Listed in this table are 15 point defects in crystals that contain fluorine, together with their change in volume per atom and distance to the site's neighbours. All values were calculated with SevenNet-l3i5 using SevenNet 0.13.0.

```json
[
  {"crystal": "KLaF4", "crystal structure": "Pmn2_1", "defect": "Na-doped, cell of 24 atoms", "change in volume (%)": -2.62, "mean distance to neighbours (Å)": 2.4099},
  {"crystal": "SrF2", "crystal structure": "fluorite", "defect": "Y-doped, cell of 24 atoms", "change in volume (%)": -2.58, "mean distance to neighbours (Å)": 2.3626},
  {"crystal": "LuSF", "crystal structure": "R-3m", "defect": "25% Zr", "change in volume (%)": -2.55, "mean distance to neighbours (Å)": 2.6417},
  {"crystal": "Cu2NF", "crystal structure": "P-4m2", "defect": "12.5% O", "change in volume (%)": -1.38, "mean distance to neighbours (Å)": 1.9798},
  {"crystal": "MnF2", "crystal structure": "P4_2/mnm", "defect": "Fe-doped, cell of 24 atoms", "change in volume (%)": -1.11, "mean distance to neighbours (Å)": 2.1071},
  {"crystal": "LiBiF6", "crystal structure": "R-3", "defect": "Sn-doped, cell of 32 atoms", "change in volume (%)": 0.05, "mean distance to neighbours (Å)": 2.0131},
  {"crystal": "AlF3", "crystal structure": "R-3c", "defect": "O-doped, cell of 32 atoms", "change in volume (%)": 0.51, "mean distance to neighbours (Å)": 1.8401},
  {"crystal": "CsKAs2F12", "crystal structure": "P-1", "defect": "25% Si", "change in volume (%)": 0.63, "mean distance to neighbours (Å)": 1.7223},
  {"crystal": "CoNiF4", "crystal structure": "Cmmm", "defect": "Fe-doped, cell of 24 atoms", "change in volume (%)": 0.85, "mean distance to neighbours (Å)": 2.0819},
  {"crystal": "Cu3NF3", "crystal structure": "Pm-3m", "defect": "O-doped, cell of 28 atoms", "change in volume (%)": 0.97, "mean distance to neighbours (Å)": 2.1743},
  {"crystal": "BaAlBO3F2", "crystal structure": "P-62c", "defect": "K-doped, cell of 48 atoms", "change in volume (%)": 1.02, "mean distance to neighbours (Å)": 3.0178},
  {"crystal": "CaF2", "crystal structure": "I4/mmm", "defect": "6.25% O, −2% biaxial strain in the (001) plane", "change in volume (%)": 1.07, "mean distance to neighbours (Å)": 2.3876},
  {"crystal": "LuYF6", "crystal structure": "P2/m", "defect": "Hf-doped, cell of 32 atoms", "change in volume (%)": 1.18, "mean distance to neighbours (Å)": 2.1657},
  {"crystal": "LaH2F", "crystal structure": "P6/mmm", "defect": "4.17% O", "change in volume (%)": 1.31, "mean distance to neighbours (Å)": 2.3710},
  {"crystal": "Ca3PbF8", "crystal structure": "Cmmm", "defect": "S-doped, cell of 24 atoms", "change in volume (%)": 5.35, "mean distance to neighbours (Å)": 2.8816}
]
```

No clear relation between the distance to the site's neighbours and the change in volume per atom can be discerned in this table.